For 15 crystals of four elements we calculated the formation energy, mean nearest-neighbour distance and maximum zone-centre phonon frequency without LO shift with PET-MAD-S 1.6, using UPET. The results are collected in the table below.

```
crystal               formation energy (eV/atom)  mean nearest-neighbour distance (Å)  max. phonon at Γ, no LO shift (cm⁻¹)
Cs2Pb2Br3Cl3 (P-4m2)                       -1.69                                3.119                                216.80
ZnCuAgPt (Pmm2)                            -0.13                                2.577                                198.59
Y2AlInN4 (I-4m2)                           -1.18                                2.156                                608.07
MgCdSn3Se5 (Cm)                            -0.65                                2.808                                210.03
Zn2Sn2AsP3 (C2)                            -0.28                                2.426                                331.84
YGa6InN8 (P-42m)                           -0.64                                1.997                                695.12
Na4BN2Cl (P4/mmm)                          -0.86                                2.069                               1696.42
ScAl2In3N6 (P31m)                          -0.86                                1.987                                695.63
Zn2InCuS4 (I-42m)                          -0.84                                2.337                                327.55
ZrZnCu2Se4 (I-42m)                         -0.76                                2.443                                258.58
In2Cu2SeS3 (C2)                            -0.63                                2.364                                308.46
La2ZrS2N2 (P-6m2)                          -1.70                                2.504                                485.63
ZrTi2Zn2Sn2 (Fmmm)                         -0.37                                2.726                                297.26
YScIn2N4 (Pmmm)                            -1.00                                2.307                                584.78
LiAlPBr (P6_3mc)                           -0.31                                2.353                                585.16
```

The table shows an inverse tendency between mean nearest-neighbour distance and maximum zone-centre phonon frequency without LO shift. A larger mean nearest-neighbour distance mostly comes with a lower maximum zone-centre phonon frequency without LO shift. When La2ZrS2N2 and In2Cu2SeS3 are compared, the tendency is reversed: La2ZrS2N2 has the larger mean nearest-neighbour distance, 2.504 Å against 2.364 Å, yet its maximum zone-centre phonon frequency without LO shift is higher, 485.63 cm⁻¹ against 308.46 cm⁻¹. Of the crystals listed, Na4BN2Cl has the highest maximum zone-centre phonon frequency without LO shift (1696.42 cm⁻¹) and ZnCuAgPt has the lowest maximum zone-centre phonon frequency without LO shift (198.59 cm⁻¹).